## Table of surface energy, minimum direct gap and ionisation energy for films with (100) faces

13 films with (100) faces with their surface energy, minimum direct gap and ionisation energy, calculated with r2SCAN in VASP 6.6.1.

| crystal | crystal structure | film | surface energy (J/m²) | minimum direct gap (eV) | ionisation energy (eV) |
|---|---|---|---|---|---|
| CO2(100) | P4_12_12 | 6.0 Å | 0.208 | 5.48 | 8.7 |
| HfNbNO3(100) | P2_1 | 14.9 Å | 1.492 | 2.92 | 7.3 |
| ZnCd2Te3(100) | Imm2 | 6.7 Å | 0.296 | 1.98 | 5.5 |
| In5Sb2P3(100) | Imm2 | 4.3 Å | 0.455 | 1.80 | 5.4 |
| LaCuSeO(100) | P4/nmm | 8.0 Å | 0.802 | 1.78 | 3.6 |
| GaInAs2(100) | Pmn2_1 | 8.3 Å | 0.509 | 1.61 | 5.4 |
| AlGa2Sb3(100) | Imm2 | 4.3 Å | 0.488 | 1.61 | 5.1 |
| CdHg4Te5(100) | I-4m2 | 4.6 Å | 0.147 | 1.60 | 5.3 |
| GaTlSe2(100) | I4/mcm | 15.9 Å | 0.203 | 1.03 | 6.0 |
| LaZnSbO(100) | P4/nmm | 8.4 Å | 0.737 | 0.76 | 3.1 |
| CuSbS2(100) | Pnma | 15.0 Å | 0.480 | 0.67 | 5.1 |
| HfSiSe(100) | P4/nmm | 7.2 Å | 1.575 | 0.18 | 4.8 |
| SrCu2O3(100) | Cmmm | 7.8 Å | 0.953 | 0.18 | 4.3 |

Crystals with a higher ionisation energy mostly have a larger minimum direct gap. Against the trend, GaTlSe2(100) has a higher ionisation energy than LaCuSeO(100), 6.0 eV against 3.6 eV, while its minimum direct gap of 1.03 eV is smaller than the 1.78 eV of LaCuSeO(100).